This file covers 9 crystals of two elements. Their volume per atom and density are results of calculations with PBE in GPAW 26.7.0, not measured values. The column of mean atomic mass is computed from composition, not from the calculations.

| crystal | structure | mean atomic mass (u) | volume per atom (Å³) | density (g/cm³) |
|---|---|---|---|---|
| Fe3Co5 | Pmm2 | 57.8 | 11.336 | 8.46 |
| Nb7Ni6 | R-3m | 77.1 | 14.519 | 8.82 |
| VW | CsCl type | 117.4 | 14.665 | 13.29 |
| YNi2 | cubic Laves | 68.8 | 15.419 | 7.41 |
| NbW6 | I4/mmm | 170.8 | 16.356 | 17.35 |
| LiCd3 | P6_3/mmc | 86.0 | 20.105 | 7.11 |
| HfS | wurtzite | 105.3 | 20.869 | 8.38 |
| LiHg3 | P6_3/mmc | 152.2 | 22.361 | 11.30 |
| NaBi3 | Cu3Au type | 162.5 | 30.580 | 8.82 |

Values of the volume per atom lie between 11.336 Å³, for Fe3Co5, and 30.580 Å³, for NaBi3. The mean atomic mass and the volume per atom broadly increase together: where the mean atomic mass is higher, the volume per atom is usually larger. One case that departs from this is VW, whose mean atomic mass of 117.4 u exceeds the 86.0 u of LiCd3, while its volume per atom of 14.665 Å³ is smaller than the 20.105 Å³ of LiCd3.